The table below holds 9 crystals of space group P-3m1. Its columns give the density and volume per atom. The values come from calculations with PET-OMat-S in UPET. The mean atomic mass is not a calculated result. It follows directly from the formula.

| crystal | density (g/cm³) | volume per atom (Å³) | mean atomic mass (u) |
|---|---|---|---|
| NbV2N3 | 6.87 | 9.541 | 39.5 |
| Li2HfN2 | 7.29 | 10.034 | 44.1 |
| Mn2CdSiO6 | 5.01 | 11.485 | 34.6 |
| Ti5TaSi2C4 | 5.91 | 12.278 | 43.7 |
| Co2NiSi6 | 4.94 | 12.890 | 38.3 |
| FePd | 9.71 | 13.875 | 81.1 |
| Ba3Nb2MnO9 | 6.03 | 14.632 | 53.1 |
| PdIr | 16.70 | 14.848 | 149.3 |
| Sr2MgS3 | 3.37 | 24.272 | 49.3 |

The mean atomic mass and the volume per atom tend to go together. A higher mean atomic mass mostly comes with a larger volume per atom. Compare Li2HfN2 with Co2NiSi6. The mean atomic mass of Li2HfN2 is higher, 44.1 u against 38.3 u. But the volume per atom of Li2HfN2 is smaller, 10.034 Å³ against 12.890 Å³.